**Calculated minimum direct gaps for crystals of space group R3m that contain oxygen**

For 14 crystals of space group R3m that contain oxygen we have calculated the minimum direct gaps with r2SCAN, using the unnamed plane-wave code, and the results are collected in the following table. All crystal structures had first been relaxed with PBE, and the calculations were then carried out on those structures. The mean atomic mass in the table is not a result of the calculations but follows directly from the formula.

| crystal | mean atomic mass (u) | minimum direct gap (eV) |
|---|---|---|
| KBrO3 | 33.4 | 4.36 |
| ScBiO3 | 60.4 | 3.88 |
| AlBiO3 | 56.8 | 3.49 |
| ZrHf2SnO8 | 57.9 | 3.48 |
| MgAlInO4 | 32.9 | 3.27 |
| AlInO3 | 38.0 | 2.87 |
| NaLaSeO | 64.2 | 2.57 |
| CaMg2HgO4 | 44.2 | 1.73 |
| Sc2Zn2CdO6 | 39.0 | 1.61 |
| InGaZnO4 | 44.8 | 1.58 |
| Zn3GeO4 | 41.6 | 1.19 |
| Zn2Al2CdO6 | 35.7 | 1.06 |
| Zn2In2CdO6 | 51.7 | 0.80 |
| Zn2Ga2CdO6 | 43.5 | 0.75 |

The mean atomic mass does not appear to follow the minimum direct gap in any clear way across this table.